**Band gaps in a set of crystals that contain arsenic**

The 9 crystals that contain arsenic in the table below are compared by their band gaps, which were computed with ABINIT at the G0W0@PBE level. The geometries were not relaxed as part of these calculations, but had been relaxed beforehand with PBE. The mean atomic mass is included for comparison, and it is obtained from the chemical formula rather than from the calculations.

<table>
<tr><th>crystal</th><th>structure</th><th>band gap (eV)</th><th>mean atomic mass (u)</th></tr>
<tr><td>Li3As</td><td>P6/mmm</td><td>1.952</td><td>23.9</td></tr>
<tr><td>AlGa2As3</td><td>P3m1</td><td>0.936</td><td>65.2</td></tr>
<tr><td>RuAs2</td><td>Pnnm</td><td>0.814</td><td>83.6</td></tr>
<tr><td>K2Ca2SbAs</td><td>P4mm</td><td>1.896</td><td>59.2</td></tr>
<tr><td>Al2GaAs2P</td><td>P3m1</td><td>1.792</td><td>50.8</td></tr>
<tr><td>NaLaAsI</td><td>P4/mmm</td><td>0.263</td><td>90.9</td></tr>
<tr><td>GaInAsP</td><td>P3m1</td><td>0.558</td><td>72.6</td></tr>
<tr><td>Al3As2P</td><td>P3m1</td><td>1.997</td><td>43.6</td></tr>
<tr><td>AlInAsP</td><td>P3m1</td><td>1.101</td><td>61.9</td></tr>
</table>

Of all the crystals in the table, Al3As2P has the largest band gap at 1.997 eV, while NaLaAsI has the smallest band gap at 0.263 eV. The mean atomic mass and the band gap appear to be inversely linked, since a higher mean atomic mass generally comes with a smaller band gap in this set. When RuAs2 and GaInAsP are compared, the tendency is reversed: RuAs2 has the higher mean atomic mass, 83.6 u against 72.6 u, yet its band gap is larger, 0.814 eV against 0.558 eV.